### Crystals of space group C2/m: calculated maximum atomic spin moment, density and volume per atom

Calculations with r2SCAN in the unnamed code provided the maximum atomic spin moment, density and volume per atom of 10 crystals of space group C2/m, which are listed in the table below. The column with the mean atomic mass is derived from the formula and not from any calculation.

\begin{tabular}{lrrrr}
\hline
crystal & mean atomic mass (u) & max. spin moment of an atom (μB) & density (g/cm³) & volume per atom (Å³) \\
\hline
NaFeO2 & 27.71 & 3.91 & 4.37 & 10.5 \\
Sr4MnPdO6 & 50.65 & 3.09 & 5.66 & 14.9 \\
Sr4MnCuO6 & 47.08 & 2.92 & 5.34 & 14.6 \\
VAg4 & 96.48 & 2.74 & 9.42 & 17.0 \\
Ti3Cr2N5 & 31.76 & 2.19 & 5.71 & 9.2 \\
NbV3Se8 & 73.12 & 1.70 & 5.94 & 20.4 \\
Ba3IrO6 & 70.02 & 1.39 & 6.91 & 16.8 \\
Co8BC3 & 43.19 & 0.86 & 7.85 & 9.1 \\
Ba2CuP2O8 & 40.63 & 0.70 & 4.21 & 16.0 \\
Cu2Ag2TeO6 & 51.49 & 0.65 & 6.23 & 13.7 \\
\hline
\end{tabular}

A crystal with a larger volume per atom usually also has a higher mean atomic mass, with some exceptions. The comparison of Ba2CuP2O8 with Cu2Ag2TeO6 departs from the trend: the volume per atom is 16.0 Å³ for Ba2CuP2O8 and 13.7 Å³ for Cu2Ag2TeO6, but the mean atomic mass is 40.63 u and 51.49 u, so Ba2CuP2O8 has the lower value. Of all entries, NbV3Se8 shows the largest volume per atom and Co8BC3 the smallest, with values of 20.4 Å³ and 9.1 Å³.